This table covers 8 films that contain iron. The maximum atomic spin moment and mean nearest-neighbour distance shown for each were computed with PBE, and the runs were done in the unnamed plane-wave code.

```
crystal            crystal structure                    film  max. spin moment of an atom (μB)  mean nearest-neighbour distance (Å)
Mn2Fe5Ni7(001)                     –  9 Å, Mn at the surface                             3.773                                2.463
Fe2Co5(100)                     C2/m                  11.8 Å                             2.916                                2.435
Fe5Ni4Pt(110)                   Pmmm                   4.2 Å                             2.877                                2.440
FeCo2Pt(110)                       –  8 Å, Pt at the surface                             2.821                                2.446
Mn3Fe3Ge8Sn4(100)                  –  9 Å, Sn at the surface                             2.673                                2.531
Fe3Si(110)                     Fm-3m                   7.9 Å                             2.613                                2.412
Fe7Os2C3(100)                      –  8 Å, Os at the surface                             2.406                                1.968
FeB(010)                        Pnma                   5.9 Å                             1.598                                1.920
```

Crystals with a larger mean nearest-neighbour distance mostly have a larger maximum atomic spin moment as well, though the trend is not strict. The trend does not hold for Mn3Fe3Ge8Sn4(100) and Fe2Co5(100). With 2.531 Å against 2.435 Å, Mn3Fe3Ge8Sn4(100) has the larger mean nearest-neighbour distance, and still its maximum atomic spin moment, at 2.673 μB, is smaller than that of Fe2Co5(100), at 2.916 μB. For Mn2Fe5Ni7(001) and Fe5Ni4Pt(110), the mean nearest-neighbour distance hardly differs (2.463 Å against 2.440 Å), whereas the maximum atomic spin moment does (3.773 μB against 2.877 μB). Of all the crystals listed, Mn2Fe5Ni7(001) has the largest maximum atomic spin moment (3.773 μB) and FeB(010) the smallest (1.598 μB).